### Log entry: transverse speed of sound, elastic constant C33 and longitudinal speed of sound of crystals of space group R3m

Table of transverse speed of sound, elastic constant C33 and longitudinal speed of sound for 9 crystals of space group R3m. The calculations were done in VASP with PBEsol.

| crystal | transverse speed of sound (km/s) | C33 (GPa) | longitudinal speed of sound (km/s) |
|---|---|---|---|
| Al2CO | 4.514 | 233 | 8.8 |
| Si3Ge | 4.346 | 183 | 7.3 |
| Al3Ga2AsP4 | 3.742 | 164 | 6.6 |
| ZnS | 2.842 | 148 | 5.4 |
| Zn3CdO4 | 2.136 | 228 | 5.3 |
| AlIn4As5 | 2.310 | 110 | 4.3 |
| In2SbP | 2.114 | 98 | 4.0 |
| Zn5Te4Se | 2.081 | 97 | 3.9 |
| MgGaInSe4 | 1.798 | 61 | 3.7 |

The longitudinal speed of sound of Al2CO is highest in the table at 8.8 km/s, while that of MgGaInSe4 is lowest at 3.7 km/s. Longitudinal speed of sound and transverse speed of sound tend to go up together here: where the longitudinal speed of sound is higher, the transverse speed of sound is mostly higher as well. Not every pair follows it. For Zn3CdO4 the longitudinal speed of sound is 5.3 km/s and for AlIn4As5 it is 4.3 km/s, but the transverse speed of sound of Zn3CdO4 (2.136 km/s) is lower than that of AlIn4As5 (2.310 km/s). Among the crystals, 3 contain indium. Their mean longitudinal speed of sound is 4.0 km/s, against 6.2 km/s for the remaining ones.